### Table of lattice parameters a for crystals of space group Pm-3m that contain phosphorus

We calculated the lattice parameters a of 9 crystals of space group Pm-3m that contain phosphorus with r2SCAN, using GPAW, and list them in the following table. Unlike the calculated columns, the mean atomic mass comes from the formula.

| crystal | mean atomic mass (u) | a (Å) |
|---|---|---|
| Al4AsP3 | 34.5 | 5.1086 |
| Al4As3P | 45.5 | 5.2138 |
| Sc4AsP3 | 43.5 | 5.3602 |
| Sc4As3P | 54.4 | 5.4385 |
| YP6 | 39.2 | 5.6415 |
| Y3InP4 | 63.2 | 5.6634 |
| Y3TlP4 | 74.4 | 5.6967 |
| CaP6 | 32.3 | 5.7760 |
| SrP6 | 39.1 | 5.8257 |

Values of lattice parameter a range from 5.1086 Å for Al4AsP3 to 5.8257 Å for SrP6. Within these crystals, the mean atomic mass gives little guide to the lattice parameter a. The 4 crystals that contain arsenic have a mean lattice parameter a of 5.2803 Å, the others one of 5.7207 Å.